## Values of volume per atom, formation energy and density for crystals of space group P6/mmm

Calculated volume per atom, formation energy and density are given here for 14 crystals of space group P6/mmm. The method is PBEsol, and the program is Quantum ESPRESSO. No calculation enters the mean atomic mass. It is fixed by the composition.

```
crystal	volume per atom (Å³)	formation energy (eV/atom)	mean atomic mass (u)	density (g/cm³)
BaAu5	21.4	-0.423	187.03	14.52
BaHfIr6Si4	16.2	-0.631	131.79	13.48
BaZrIr6Si4	16.3	-0.657	124.52	12.69
BaTiIr6Si4	16.2	-0.516	120.90	12.40
BaAu2	27.2	-0.659	177.09	10.81
SrAg5	20.9	-0.177	104.50	8.30
CaAg5	20.1	-0.157	96.57	7.97
KIn9Co2	22.9	-0.101	99.20	7.21
TiGe2	16.0	-0.168	64.38	6.66
BaSrGa10	20.9	-0.265	76.85	6.10
CdN2	17.0	0.171	46.81	4.58
YSi2	18.6	-0.618	48.36	4.32
Li2Ag	15.6	-0.154	40.58	4.31
SrAl2	25.6	-0.212	47.19	3.06
```

The formation energy is highest for CdN2 (0.171 eV/atom). It is lowest for BaAu2 (−0.659 eV/atom). Crystals with a higher mean atomic mass mostly have a lower formation energy. The rule has exceptions. One exception is SrAg5. Its mean atomic mass of 104.50 u exceeds the 48.36 u of YSi2. Its formation energy, −0.177 eV/atom, is nevertheless higher than the −0.618 eV/atom of YSi2.